**Data for films with (110) faces: calculated ionisation energy, minimum direct gap and electron affinity**

The following data cover 12 films with (110) faces. For each, the table gives the ionisation energy, minimum direct gap and electron affinity, calculated with RPBE in SIESTA. The crystal structures were relaxed beforehand with PBEsol, a different method from the one used for the values here.

\begin{tabular}{lrrrrr}
\hline
crystal & crystal structure & film & ionisation energy (eV) & minimum direct gap (eV) & electron affinity (eV) \\
\hline
SiO2(110) & – & 9 Å, O at the surface & 7.6 & 3.4 & 4.167 \\
ScPO4(110) & I4\_1/amd & 7.0 Å & 7.6 & 4.1 & 3.445 \\
TiO2(110) & C2/m & 10.7 Å & 7.1 & 2.8 & 4.287 \\
BaZnF4(110) & Cmc2\_1 & 4.0 Å & 6.6 & 5.7 & 0.936 \\
BN(110) & zinc blende & 14.0 Å & 6.6 & 3.0 & 4.024 \\
ZrHfO4(110) & I4\_1/a & 3.6 Å & 5.9 & 3.8 & 2.119 \\
AlN(110) & zinc blende & 9.3 Å & 5.5 & 3.0 & 2.758 \\
CuBr(110) & zinc blende & 15.8 Å & 5.1 & 1.3 & 3.740 \\
Si3Ge2(110) & C2/m & 7.7 Å, H-capped & 4.8 & 1.8 & 3.159 \\
ReMoTe2S2(110) & Imm2 & 10.0 Å & 4.5 & 0.4 & 4.254 \\
ScN(110) & rock salt & 6.3 Å & 2.9 & 1.1 & 1.965 \\
YSc2N3(110) & I4/mmm & 4.6 Å & 2.5 & 0.4 & 2.081 \\
\hline
\end{tabular}

Of the crystals listed, 4 contain oxygen. Their mean ionisation energy is 7.0 eV, while that of the others is 4.8 eV. Broadly, the ionisation energy follows the minimum direct gap: a larger minimum direct gap mostly goes with a higher ionisation energy. BaZnF4(110) and SiO2(110) show an exception. The minimum direct gap is larger for BaZnF4(110) (5.7 eV, against 3.4 eV for SiO2(110)), yet the ionisation energy of BaZnF4(110) is lower: 6.6 eV against 7.6 eV.